Listed here are 9 crystals that contain ruthenium, each with its c-axis phonon-limited resistivity at 300 K, electron–phonon coupling constant and longitudinal speed of sound as calculated in the unnamed code at the r2SCAN level.

```
crystal	structure	c-axis phonon-limited resistivity at 300 K (μΩ cm)	electron–phonon coupling λ	longitudinal speed of sound (km/s)
CuRu3	P-6m2	14.32	0.4	6.17
Ti2RuMo	P4/mmm	12.92	0.5	6.19
IrRu	P4/mmm	6.49	0.5	6.23
Ti2AlRu	P4/mmm	76.76	0.5	6.30
Al2CuRu	P4/mmm	10.80	0.3	6.62
RhRu3	P-6m2	11.26	0.4	6.70
AlRu	NiAs type	1.72	0.3	6.79
AlRu	CsCl type	6.88	0.4	6.88
AlRu2Si	P4/mmm	6.26	0.2	7.18
```

Looking at the longitudinal speed of sound, the values span from 6.17 km/s for CuRu3 to 7.18 km/s for AlRu2Si. Sorting the table by longitudinal speed of sound shows the electron–phonon coupling constant mostly falling, so crystals with a higher longitudinal speed of sound usually have a smaller electron–phonon coupling constant. One exception to this is Ti2AlRu, which has a higher longitudinal speed of sound than CuRu3 (6.30 km/s against 6.17 km/s), yet its electron–phonon coupling constant of 0.5 is larger than the 0.4 of CuRu3. Averaged over the 5 crystals that contain aluminium, the longitudinal speed of sound is 6.75 km/s, compared with 6.32 km/s for the rest.